The table below lists the Young's modulus, bulk modulus and lattice parameter a of 16 crystals of space group Fmm2 that contain arsenic. All values were calculated with PET-OMAD-S in UPET 0.3.1.

| crystal | Young's modulus (GPa) | bulk modulus (GPa) | a (Å) |
|---|---|---|---|
| Ga2In2AsN3 | 138.1 | 117.1 | 7.01 |
| Ga2In2As3N | 92.0 | 73.2 | 7.85 |
| Al2Ga2SbAs3 | 88.5 | 60.7 | 8.19 |
| Al3GaSb2As2 | 81.5 | 56.7 | 8.35 |
| In8AsP7 | 79.8 | 63.4 | 8.35 |
| Al2Ga2Sb3As | 76.6 | 54.0 | 8.51 |
| Al8Sb7As | 75.0 | 53.1 | 8.62 |
| Al2GaInSb2As2 | 71.5 | 54.3 | 8.46 |
| Al8Bi2Sb3As3 | 71.4 | 53.3 | 8.49 |
| Al2In2SbAs3 | 71.3 | 56.2 | 8.44 |
| Ca4Li4SbAs2P | 66.2 | 41.4 | 8.07 |
| Al2In2Sb3As | 62.8 | 49.9 | 8.76 |
| Al4In4Sb7As | 60.4 | 47.3 | 8.84 |
| CuPd5As2P2 | 58.4 | 123.1 | 7.66 |
| Cu5PdAs2P2 | 54.5 | 96.0 | 7.52 |
| Na3As2PI2 | 17.5 | 10.7 | 8.65 |

As a rule, a larger lattice parameter a goes with a lower bulk modulus, though the rule need not hold for every pair. Al2Ga2Sb3As and Ca4Li4SbAs2P form an exception. The lattice parameter a of Al2Ga2Sb3As (8.51 Å) is larger than that of Ca4Li4SbAs2P (8.07 Å). Even so, the bulk modulus of Al2Ga2Sb3As (54.0 GPa) is higher than that of Ca4Li4SbAs2P (41.4 GPa).